Calculated outward shift of the neighbours and maximum shift of a host atom of point defects in crystals that contain zinc

The table below lists the outward shift of the neighbours and maximum shift of a host atom of 9 point defects in crystals that contain zinc. All values were calculated with Stillinger-Weber in LAMMPS.

```
crystal	crystal structure	defect	mean outward shift of neighbours (Å)	max. shift of a host atom (Å)
Zn2Cd3Te3S2	R3m	S-on-Te antisite (next to 4 Cd), cell of 30 atoms	-0.19	0.261
Zn2TeS	R3m	Zn vacancy (next to 3 S and 1 Te), cell of 27 atoms	0.16	0.239
ZnCd3SeS3	P3m1	Se-on-S antisite (site 2 of 3), cell of 32 atoms	0.05	0.062
Zn2TeSe	P3m1	Zn vacancy (next to 1 Se and 3 Te), cell of 35 atoms	-0.22	0.351
ZnCdSeS	P3m1	S-on-Se antisite, +1% biaxial strain in the (0001) plane, cell of 36 atoms	-0.07	0.072
ZnCd3Se3S	R3m	Zn vacancy, cell of 31 atoms	-0.22	0.367
ZnCd2Te3	P3m1	Cd vacancy (site 1 of 2), cell of 23 atoms	-0.54	0.562
CdZnS2	Pm	Zn-on-S antisite (site 5 of 6), cell of 24 atoms	0.10	0.116
Zn2CdSe3	P3m1	Zn vacancy (site 2 of 2), cell of 23 atoms	-0.36	0.421
```

Crystals with a larger maximum shift of a host atom tend to have a smaller outward shift of the neighbours, though the trend has exceptions. The Zn vacancy in Zn2TeS runs against this trend. Its maximum shift of a host atom is larger than that of the Se-on-S antisite in ZnCd3SeS3 (0.239 Å against 0.062 Å), yet its outward shift of the neighbours is larger (0.16 Å against 0.05 Å).